### Calculated formation energy and effective electron mass for crystals of space group C2/m that contain oxygen

The table below lists the formation energy and effective electron mass of 12 crystals of space group C2/m that contain oxygen, all calculated with r2SCAN in VASP.

| crystal | formation energy (eV/atom) | electron mass (mₑ) |
|---|---|---|
| Bi4AsIO4 | −0.9358 | 0.2 |
| Mg4Cd3O7 | −2.1808 | 0.3 |
| HfSn3O8 | −2.3852 | 0.3 |
| Mg3Zn2O5 | −2.4503 | 0.3 |
| Zn2Si2GeO8 | −2.2320 | 0.4 |
| Mg2As2O7 | −2.0856 | 0.4 |
| Mg2Si2GeO8 | −2.7120 | 0.4 |
| Ca10ZnCdO12 | −2.9223 | 0.5 |
| ScAlCu2O4 | −2.4226 | 0.7 |
| LiTaO3 | −2.9103 | 1.3 |
| HfNbO4 | −3.2758 | 1.5 |
| YScSi2O7 | −3.5164 | 2.0 |

If you sort by formation energy, Bi4AsIO4 comes out on top with −0.9358 eV/atom and YScSi2O7 at the bottom with −3.5164 eV/atom. There is a general tendency for the formation energy to be lower when the effective electron mass is larger, but it is a tendency, not a strict rule. For Zn2Si2GeO8 and Mg3Zn2O5, the effective electron mass is 0.4 mₑ and 0.3 mₑ, and the formation energy is −2.2320 eV/atom and −2.4503 eV/atom. Here the crystal with the larger effective electron mass has the higher formation energy, against the tendency. Mg2As2O7 and HfSn3O8 are also an exception. The effective electron mass of Mg2As2O7 (0.4 mₑ) is larger than that of HfSn3O8 (0.3 mₑ), and still the formation energy of Mg2As2O7 (−2.0856 eV/atom) is higher than the −2.3852 eV/atom of HfSn3O8.